SevenNet-0 calculations in SevenNet gave the formation energy, density and lattice parameter a listed here for 14 crystals with the spinel structure that contain sulfur. Unlike the other columns, the mean atomic mass is fixed by the formula.

| crystal | formation energy (eV/atom) | density (g/cm³) | a (Å) | mean atomic mass (u) |
|---|---|---|---|---|
| Ni2CuS4 | -0.30 | 4.725 | 9.543 | 44.2 |
| CuIr2S4 | -0.36 | 7.793 | 9.940 | 82.3 |
| Co2CuS4 | -0.43 | 4.827 | 9.481 | 44.2 |
| Cr2FeS4 | -0.59 | 4.047 | 9.815 | 41.2 |
| In2CdS4 | -0.60 | 4.661 | 11.026 | 67.2 |
| ZnIn2S4 | -0.60 | 4.527 | 10.749 | 60.5 |
| Cr2NiS4 | -0.66 | 4.258 | 9.682 | 41.6 |
| Cr2CuS4 | -0.67 | 4.107 | 9.853 | 42.3 |
| LiMn2S4 | -0.74 | 3.405 | 9.851 | 35.0 |
| ZnCr2S4 | -0.78 | 3.908 | 10.039 | 42.5 |
| MgIn2S4 | -0.79 | 3.940 | 10.882 | 54.6 |
| Sc2CdS4 | -1.58 | 3.456 | 10.831 | 47.2 |
| La2CdS4 | -1.66 | 4.176 | 11.815 | 74.1 |
| Y2CdS4 | -1.68 | 3.839 | 11.314 | 59.8 |

Crystals with a higher density mostly have a higher formation energy as well. La2CdS4 goes against this: its density is higher than that of LiMn2S4 (4.176 g/cm³ against 3.405 g/cm³), yet its formation energy is lower (-1.66 eV/atom against -0.74 eV/atom). Going down the group, the density rises throughout: Sc2CdS4 3.456 g/cm³, Y2CdS4 3.839 g/cm³, La2CdS4 4.176 g/cm³. The density is highest for CuIr2S4, at 7.793 g/cm³, and lowest for LiMn2S4, at 3.405 g/cm³. The density hardly separates Cr2CuS4 (4.107 g/cm³) from La2CdS4 (4.176 g/cm³), but the formation energy does: -0.67 eV/atom against -1.66 eV/atom.